The table lists the maximum zone-centre phonon frequency without LO shift, Debye temperature, Grüneisen parameter and Young's modulus of 9 crystals of three elements. All values were calculated with PET-OMAD-S in UPET.

| crystal | structure | max. phonon at Γ, no LO shift (cm⁻¹) | elastic Debye temperature (K) | Grüneisen parameter at 300 K | Young's modulus (GPa) |
|---|---|---|---|---|---|
| InBN2 | I-42d | 814.55 | 663.2 | 0.924 | 306 |
| NaSbO3 | R-3 | 624.03 | 379.4 | 1.215 | 91 |
| Sc3SnB | Pm-3m | 481.34 | 475.1 | 1.145 | 162 |
| Al2GaP3 | P3m1 | 432.95 | 464.8 | 0.455 | 110 |
| TiSiSe | P4/nmm | 404.63 | 498.9 | 1.487 | 192 |
| MgTiS3 | R-3 | 351.09 | 405.9 | 1.355 | 82 |
| KYTe2 | R-3m | 182.52 | 199.4 | 1.437 | 44 |
| AuPdSn | I4/mmm | 165.89 | 196.0 | 2.627 | 83 |
| YInAg2 | Heusler | 163.21 | 212.9 | 2.248 | 70 |

In most pairs of crystals, the one with the higher Debye temperature also has the higher Young's modulus. Compare YInAg2 with AuPdSn. With 212.9 K against 196.0 K, YInAg2 has the higher Debye temperature. Its Young's modulus, however, is lower, at 70 GPa against 83 GPa. Among these crystals, InBN2 has the highest Debye temperature (663.2 K) and AuPdSn the lowest Debye temperature (196.0 K).